Table of Fermi velocity and density of states near the Fermi level for crystals of the CsCl type

All values in the table were calculated with revPBE in FLEUR and give the Fermi velocity and density of states near the Fermi level of 9 crystals of the CsCl type. Structural relaxation was carried out beforehand with PBE.

```
crystal,mean Fermi velocity (×10⁵ m/s),DOS within 0.2 eV of the Fermi level (states/eV per atom)
TaRu,3.3,1.56
MnCo,3.3,0.86
TiCo,3.6,0.85
AlRu,5.4,0.81
CoSi,2.5,0.80
ScCu,4.8,0.70
SrHg,6.0,0.69
AlNi,7.2,0.43
TiRu,7.1,0.25
```

The crystals with a higher Fermi velocity mostly have a lower density of states near the Fermi level. One exception is TiCo, whose Fermi velocity (3.6 ×10⁵ m/s) is higher than that of CoSi (2.5 ×10⁵ m/s) while its density of states near the Fermi level (0.85 states/eV per atom) is higher than that of CoSi (0.80 states/eV per atom). Among these crystals, TaRu has the highest density of states near the Fermi level, at 1.56 states/eV per atom, and TiRu the lowest density of states near the Fermi level, at 0.25 states/eV per atom.